For 6 crystals that contain carbon, the density, volume per atom and band gap were calculated with MS2 using VASP. The results are given in the table. Unlike the other columns, the mean atomic mass was derived from the formula.

```
crystal	density (g/cm³)	mean atomic mass (u)	volume per atom (Å³)	band gap (eV)
HfC (zinc blende)	10.113	95	15.64	0.38
Sc3PbC (Pm-3m)	6.229	71	18.88	0.00
ZrC (zinc blende)	5.248	52	16.33	0.61
Si4Ge4SnC (R3m)	4.350	53	20.37	0.00
TiC (zinc blende)	3.785	30	13.14	0.58
CaCN2 (R-3m)	2.292	20	14.51	3.71
```

For most pairs of crystals in the table, the one with the larger band gap has the lower mean atomic mass. Compared with Si4Ge4SnC, HfC has a larger band gap (0.38 eV against 0.00 eV) and nevertheless a higher mean atomic mass (95 u against 53 u). For TiC 0.58 eV, ZrC 0.61 eV, HfC 0.38 eV, the band gap does not vary monotonically with the position of the exchanged element in its group.